**Calculated density and mean nearest-neighbour distance of crystals that contain carbon**

Below are density and mean nearest-neighbour distance for 13 crystals that contain carbon. These are calculated values, obtained with SevenNet-0 in SevenNet. The mean atomic mass is not a calculated result. It follows from the formula.

| crystal | structure | density (g/cm³) | mean nearest-neighbour distance (Å) | mean atomic mass (u) |
|---|---|---|---|---|
| MgCN2 | R-3m | 2.38 | 1.4791 | 16.1 |
| Si5C | P-6m2 | 2.58 | 2.1245 | 25.4 |
| NbSi4C5 | I-4m2 | 3.94 | 1.9164 | 26.5 |
| Ti4C3O | R-3m | 4.98 | 2.1159 | 30.4 |
| Si2GeC | R3m | 3.95 | 2.0240 | 35.2 |
| Si7Ge4SnC4 | P3m1 | 4.44 | 2.1239 | 40.9 |
| Ti5WC6 | C2/m | 6.73 | 2.1410 | 41.3 |
| NbC | NiAs type | 7.64 | 2.2520 | 52.5 |
| GaAg2BC2 | P-6m2 | 7.43 | 2.1218 | 53.4 |
| Hf3Al3C5 | P6_3/mmc | 8.51 | 2.1343 | 61.5 |
| TaVCN | R-3m | 10.67 | 2.1400 | 64.5 |
| Hf2Nb3CN4 | Immm | 10.14 | 2.2300 | 70.4 |
| GeSnPbC | P3m1 | 7.58 | 2.4741 | 102.6 |

GeSnPbC and MgCN2 mark the two ends of the mean nearest-neighbour distance range. The value is 2.4741 Å for GeSnPbC and 1.4791 Å for MgCN2. The mean nearest-neighbour distance and the mean atomic mass tend to increase together in this table. The tendency does not hold for Si5C and Si2GeC. Here Si5C has the larger mean nearest-neighbour distance, 2.1245 Å against 2.0240 Å, but a lower mean atomic mass, 25.4 u against 35.2 u. Another case is NbC compared with TaVCN. NbC has the larger mean nearest-neighbour distance of the two, 2.2520 Å, while TaVCN has 2.1400 Å. However, the mean atomic mass of NbC is 52.5 u, which is lower than the value for TaVCN, 64.5 u. Si5C and Hf3Al3C5 are close in mean nearest-neighbour distance (2.1245 Å, 2.1343 Å) but not in mean atomic mass (25.4 u, 61.5 u).